Table of mean nearest-neighbour distance and density for crystals of space group P-4m2 that contain oxygen

The table lists mean nearest-neighbour distance and density for 6 crystals of space group P-4m2 that contain oxygen, calculated with r2SCAN+D3(BJ)-ATM in the unnamed code. The column for mean atomic mass is derived from the composition alone.

```
crystal	mean nearest-neighbour distance (Å)	density (g/cm³)	mean atomic mass (u)
TiSi3O8	1.62	1.943	22
ScNbO4	2.00	5.327	34
YNbO4	2.09	5.976	41
LaNbO4	2.15	6.537	49
ZnCdO2	2.03	6.329	52
LuNbO4	2.06	8.264	55
```

The highest density in the table belongs to LuNbO4 (8.264 g/cm³), the lowest to TiSi3O8 (1.943 g/cm³). The data show a tendency for a higher mean atomic mass to go with a higher density. ZnCdO2 and LaNbO4 deviate from this tendency. ZnCdO2 has the higher mean atomic mass of the two (52 u against 49 u), yet its density is lower than that of LaNbO4 (6.329 g/cm³ against 6.537 g/cm³). The lower density of ZnCdO2, relative to LaNbO4, is explained by volume alone. Its atoms occupy 13.761 Å³ each against 12.523 Å³, which more than compensates for their higher mass.